### Calculated effective hole mass, mean nearest-neighbour distance and band gap of crystals that contain calcium

Below are 8 crystals that contain calcium. For each one, unnamed-code calculations at the r2SCAN level give the effective hole mass, mean nearest-neighbour distance and band gap shown.

```
crystal        structure  hole mass (mₑ)  mean nearest-neighbour distance (Å)  band gap (eV)
Ca3MgC4N8           R-3m            0.92                                 1.51          4.003
CaO2              I4/mmm            2.02                                 1.81          3.625
Ca2CrWO8           I-4m2            7.93                                 1.82          3.147
BaCaH4            Pmn2_1            1.35                                 2.40          2.898
Ba4CaO5             I4/m            0.97                                 2.57          2.572
CaAlAsO           P6_3mc            0.35                                 2.08          2.536
Ca3Zr2HfN6          C2/m            0.41                                 2.30          0.837
SrCa2Ga3Ge3H3         R3            0.28                                 2.09          0.771
```

The band gap ranges from 0.771 eV for SrCa2Ga3Ge3H3 up to 4.003 eV for Ca3MgC4N8. As the band gap rises, the effective hole mass tends to rise too. Compare Ca3MgC4N8 and Ca2CrWO8: the band gap is 4.003 eV for Ca3MgC4N8 and 3.147 eV for Ca2CrWO8, while the effective hole mass is 0.92 mₑ and 7.93 mₑ. So Ca3MgC4N8 has the larger band gap but a smaller effective hole mass. The results do not show whether all of these crystals can be made. Some are known only from calculations.